### Table of band gap and mean nearest-neighbour distance for crystals that contain cadmium

Below are 9 crystals that contain cadmium, each with its band gap and mean nearest-neighbour distance as calculated with LDA in CP2K.

\begin{tabular}{lrrr}
\hline
crystal & structure & band gap (eV) & mean nearest-neighbour distance (Å) \\
\hline
Cd3HgSe4 & Pm & 0.00 & 2.617 \\
CdSe & P3\_121 & 0.34 & 2.602 \\
Cd6Te5Se & P3m1 & 0.34 & 2.747 \\
TiZnCdSnO6 & R3 & 2.42 & 1.965 \\
Y3AlCdS7 & P6\_3 & 2.00 & 2.466 \\
Zn2CdO3 & Cm & 0.16 & 1.982 \\
CdCN2 & R-3m & 2.17 & 1.506 \\
CdHg2Te2S & P3m1 & 0.00 & 2.656 \\
ZnCd3Se4 & Pm & 0.50 & 2.519 \\
\hline
\end{tabular}

Crystals with a larger band gap mostly have a smaller mean nearest-neighbour distance. Compare Cd6Te5Se and Cd3HgSe4. The band gap of Cd6Te5Se is larger, 0.34 eV against 0.00 eV, but its mean nearest-neighbour distance is larger: 2.747 Å against 2.617 Å. The mean nearest-neighbour distance ranges from 1.506 Å for CdCN2 up to 2.747 Å for Cd6Te5Se.